### Crystals that contain nitrogen: volume per atom, density and formation energy

Using PBEsol as implemented in VASP, we obtain the volume per atom, density and formation energy of 7 crystals that contain nitrogen, shown in the table.

```json
[
  {"crystal": "Hf2NbN3 (Cmmm)", "volume per atom (Å³)": 11.068, "density (g/cm³)": 12.300, "formation energy (eV/atom)": -1.732},
  {"crystal": "TaRuCN (P-6)", "volume per atom (Å³)": 10.973, "density (g/cm³)": 11.654, "formation energy (eV/atom)": 0.029},
  {"crystal": "HfTi5N6 (C2/m)", "volume per atom (Å³)": 9.708, "density (g/cm³)": 7.154, "formation energy (eV/atom)": -1.942},
  {"crystal": "Sc4GaIn2N7 (I4mm)", "volume per atom (Å³)": 11.413, "density (g/cm³)": 5.999, "formation energy (eV/atom)": -1.128},
  {"crystal": "Al4In6As2P7N (Pm)", "volume per atom (Å³)": 22.649, "density (g/cm³)": 4.316, "formation energy (eV/atom)": -0.254},
  {"crystal": "Y3Sc4N7 (Cm)", "volume per atom (Å³)": 12.567, "density (g/cm³)": 5.140, "formation energy (eV/atom)": -1.941},
  {"crystal": "AlGa4P2N3 (Cm)", "volume per atom (Å³)": 14.318, "density (g/cm³)": 4.753, "formation energy (eV/atom)": -0.448}
]
```

A larger volume per atom largely goes together with a lower density, though not for every pair of crystals. The tendency does not hold for Hf2NbN3 and HfTi5N6. With a volume per atom of 11.068 Å³, Hf2NbN3 exceeds HfTi5N6 (9.708 Å³) in this respect, but its density of 12.300 g/cm³ is higher than that of HfTi5N6, which is 7.154 g/cm³. Hf2NbN3 is denser than HfTi5N6 despite its larger volume per atom. The reason lies in the mean atomic mass, 82.0 u for Hf2NbN3 against 41.8 u for HfTi5N6, which more than offsets the extra volume because density equals mean atomic mass over volume per atom. Al4In6As2P7N has the largest volume per atom in the table (22.649 Å³), and HfTi5N6 has the smallest volume per atom (9.708 Å³).